Values of density and mean nearest-neighbour distance in a set of crystals of space group Fmmm

We calculated the density and mean nearest-neighbour distance of 6 crystals of space group Fmmm with PBEsol, using the unnamed plane-wave code, and list them in the following table. Mean atomic masses follow directly from the formulas and are not calculation results.

```
crystal	density (g/cm³)	mean nearest-neighbour distance (Å)	mean atomic mass (u)
Sr3Ca3Nb2O8	5.32	2.360	43.6
Ta2Al9W	7.12	2.690	65.7
Al2Co3Pt3	13.07	2.589	102.0
Sn	7.50	3.238	118.7
Ti3TaMn4	8.68	2.560	68.0
MnFe4Co6Ni4Pd	9.16	2.448	60.8
```

In most cases, the larger the mean nearest-neighbour distance, the higher the mean atomic mass. Ta2Al9W runs against this trend: its mean nearest-neighbour distance is larger than that of Al2Co3Pt3 (2.690 Å against 2.589 Å), yet its mean atomic mass is lower (65.7 u against 102.0 u). For Al2Co3Pt3 and Ti3TaMn4, the mean nearest-neighbour distance is almost the same, 2.589 Å and 2.560 Å, whereas the mean atomic mass is clearly different, 102.0 u and 68.0 u.